We calculated mean nearest-neighbour distance and density for 12 crystals that contain tungsten. The method was PET-OMAD-S+D3(BJ) and the program was UPET. The results are collected in the table below. Keep in mind that the mean atomic mass is fixed by the formula. It is not an outcome of the calculations.

\begin{tabular}{lrrrr}
\hline
crystal & structure & mean atomic mass (u) & mean nearest-neighbour distance (Å) & density (g/cm³) \\
\hline
W2Te3Se & P3m1 & 138.2 & 2.6431 & 10.474 \\
WTeS & P-3m1 & 114.5 & 2.5023 & 9.690 \\
W2Se3S & P3m1 & 106.1 & 2.4707 & 9.666 \\
WSeS & P-3m1 & 98.3 & 2.4305 & 9.231 \\
WSeS & Imm2 & 98.3 & 2.4266 & 9.204 \\
W4Se3S5 & Pm & 94.4 & 2.4186 & 9.024 \\
Ba2CdWO6 & Fm-3m & 66.7 & 2.1491 & 7.814 \\
WMoSeS3 & P3m1 & 75.8 & 2.4045 & 7.413 \\
WMo3Se4S4 & Pm & 76.3 & 2.4215 & 7.200 \\
WMoS4 & Cm & 68.0 & 2.3821 & 6.921 \\
WMoS4 & Pm & 68.0 & 2.3822 & 6.920 \\
CaWO4 & I4\_1/a & 48.0 & 1.8962 & 6.406 \\
\hline
\end{tabular}

The largest mean nearest-neighbour distance in this set belongs to W2Te3Se, and the smallest mean nearest-neighbour distance belongs to CaWO4. Their values are 2.6431 Å and 1.8962 Å. For most crystals here, the mean atomic mass and the mean nearest-neighbour distance change in the same direction. A higher mean atomic mass usually comes with a larger mean nearest-neighbour distance. Not every pair fits. Compare W4Se3S5 (mean atomic mass 94.4 u, mean nearest-neighbour distance 2.4186 Å) with WMo3Se4S4 (mean atomic mass 76.3 u, mean nearest-neighbour distance 2.4215 Å). The mean atomic mass is higher for W4Se3S5, and yet the mean nearest-neighbour distance is smaller.